# Formation energy and volume per atom of crystals of three elements

What follows is a table of formation energy and volume per atom for 8 crystals of three elements, computed with PBE in GPAW 26.7.0. Keep in mind that the mean atomic mass is simply worked out from the formula.

| crystal | formation energy (eV/atom) | volume per atom (Å³) | mean atomic mass (u) |
|---|---|---|---|
| HfVB2 (P4/mmm) | -0.2680 | 12.10 | 62.8 |
| HfGa5Co (P4/mmm) | -0.3509 | 16.35 | 83.7 |
| NaCrSe2 (R-3m) | -0.8151 | 21.05 | 58.2 |
| NaLiC2 (C2) | 0.0813 | 15.74 | 13.5 |
| Si8Ge7C (Pm) | 0.1490 | 20.53 | 46.6 |
| MgZnSe2 (R3m) | -0.9695 | 25.21 | 61.9 |
| GeSe4C (Cc) | 0.2593 | 27.17 | 66.8 |
| Si14GePb (P-42m) | 0.0902 | 21.69 | 42.1 |

The highest formation energy in the table belongs to GeSe4C at 0.2593 eV/atom, and the lowest to MgZnSe2 at -0.9695 eV/atom. In this table, formation energy and mean atomic mass don't appear to be related in any clear way.

Keep in mind that volumes from PBE are usually a bit larger than measured ones, which makes the densities slightly too low.